Calculated Debye temperature, maximum zone-centre phonon frequency without LO shift and mean nearest-neighbour distance for crystals that contain phosphorus

For 16 crystals that contain phosphorus, the table gives the Debye temperature, maximum zone-centre phonon frequency without LO shift and mean nearest-neighbour distance as calculated with PBEsol using GPAW. Such calculations leave open whether all of these crystals can be made. Several are known only on paper.

```
crystal	structure	elastic Debye temperature (K)	max. phonon at Γ, no LO shift (cm⁻¹)	mean nearest-neighbour distance (Å)
Al3AsPN	P3m1	445	662.48	2.153
Al2PN	R3m	537	647.21	2.032
Y2PF3	Cmmm	326	513.45	2.249
MgSiP2	I-42d	452	479.55	2.324
Al2InAsP2	Cm	378	436.34	2.408
Al8As5P3	Pm	424	435.15	2.409
Al4As3P	P3m1	401	428.90	2.425
Al3SbAsP	Imm2	368	401.07	2.467
AlIn2As2P	Imm2	292	385.43	2.474
Ta2NbP3	P-62m	485	384.19	2.522
TaAsP	C2/m	433	379.00	2.536
MgSnAsP	I2_12_12_1	274	338.75	2.550
In4AsP3	I-42m	280	328.43	2.552
In3SbAsP	Cm	237	306.17	2.605
NaZnP	half-Heusler	303	299.18	2.620
InP	rock salt	318	173.19	2.727
```

The Debye temperature mostly falls as the mean nearest-neighbour distance rises across the table. Ta2NbP3 has a larger mean nearest-neighbour distance than Y2PF3 (2.522 Å against 2.249 Å). Its Debye temperature, at 485 K, is nevertheless higher than the 326 K of Y2PF3.